**Table of change in volume per atom, maximum gap near the Fermi level and distance to the site's neighbours for point defects in crystals that contain silicon**

We calculated the change in volume per atom, maximum gap near the Fermi level and distance to the site's neighbours of 9 point defects in crystals that contain silicon with PBEsol, using the unnamed plane-wave code. The results are listed below.

| crystal | crystal structure | defect | change in volume (%) | max. gap near the Fermi level (eV) | mean distance to neighbours (Å) |
|---|---|---|---|---|---|
| SiSn | zinc blende | Sb-doped, cell of 32 atoms | 0.67 | 0.21 | 2.6332 |
| Si7Ge3 | Imm2 | 16.7% As | -0.42 | 0.28 | 2.4465 |
| SiGe | zinc blende | P-doped, cell of 32 atoms | -1.17 | 0.47 | 2.3383 |
| SiC | P6_3mc | 3.12% In | 1.50 | 1.16 | 2.1151 |
| SiSn6O8 | F-43m | Pb-doped, cell of 30 atoms | 0.58 | 1.18 | 2.2268 |
| TiSiC2 | R3m | Al-doped, cell of 28 atoms | 1.17 | 1.29 | 2.0422 |
| Mg2SiO4 | Cmc2_1 | B-doped, cell of 42 atoms | 2.02 | 3.66 | 2.0479 |
| Si3N4 | I-43d | 8.33% Al | 1.51 | 3.86 | 1.8593 |
| SiO2 | P1 | Sn-doped, cell of 48 atoms | 2.34 | 4.32 | 1.9274 |

The distance to the site's neighbours ranges from 1.8593 Å for Si3N4 with 8.33% Al to 2.6332 Å for Sb-doped SiSn. Compared pair by pair, the crystal whose distance to the site's neighbours is larger usually has the smaller maximum gap near the Fermi level. The tendency does not hold for Pb-doped SiSn6O8 and SiC with 3.12% In. Although Pb-doped SiSn6O8 has a larger distance to the site's neighbours (2.2268 Å against 2.1151 Å), its maximum gap near the Fermi level of 1.18 eV is larger than the 1.16 eV of SiC with 3.12% In. Similar distances to the site's neighbours do not guarantee similar maximum gaps near the Fermi level: Al-doped TiSiC2 has 2.0422 Å and 1.29 eV, B-doped Mg2SiO4 has 2.0479 Å and 3.66 eV.